# Table of Fermi velocity and density of states near the Fermi level for crystals of space group P4/mmm that contain molybdenum

Below are 9 crystals of space group P4/mmm that contain molybdenum with their Fermi velocity and density of states near the Fermi level, each calculated with WC using FLEUR MaX-R8.1. A separate method, PBEsol, supplies the relaxed crystal structures used here.

| crystal | mean Fermi velocity (×10⁵ m/s) | DOS within 0.2 eV of the Fermi level (states/eV per atom) |
|---|---|---|
| V3Mo | 3.799 | 1.4 |
| NbMo3 | 7.183 | 0.5 |
| Ti2NiMo | 2.932 | 0.9 |
| TiMoN2 | 5.589 | 0.6 |
| Ti2CoMo | 2.784 | 1.0 |
| PtMo | 4.372 | 0.9 |
| CuMo | 5.778 | 0.7 |
| TiMoCN | 6.146 | 0.5 |
| Ti2RuMo | 5.252 | 0.7 |

The table shows a tendency for the density of states near the Fermi level to be lower when the Fermi velocity is higher. One exception involves V3Mo and Ti2NiMo. The Fermi velocity of V3Mo (3.799 ×10⁵ m/s) exceeds that of Ti2NiMo (2.932 ×10⁵ m/s), while its density of states near the Fermi level (1.4 states/eV per atom) is higher than that of Ti2NiMo (0.9 states/eV per atom).